In this example, GPAW and PBE were used to calculate the electron affinity and maximum atomic spin moment for 6 sheets that contain cobalt, and the results are collected in the table below.

```
crystal,electron affinity (eV),max. spin moment of an atom (μB)
CoI2,5.344,2.28
CdCoBr4,5.468,2.42
CoNiBr4,5.595,2.41
CrCoS2Br2,5.614,2.66
Cr3CoS4Br4,5.656,2.72
CoCl2,5.889,2.47
```

A quick scan shows that the electron affinity ranges from 5.344 eV for CoI2 up to 5.889 eV for CoCl2. As a general pattern, the maximum atomic spin moment tends to be larger where the electron affinity is larger. Some crystals may not follow it. Exceptions do occur, such as CoNiBr4 compared with CdCoBr4. With 5.595 eV against 5.468 eV, CoNiBr4 has the larger electron affinity, but its maximum atomic spin moment (2.41 μB) is smaller than that of CdCoBr4 (2.42 μB).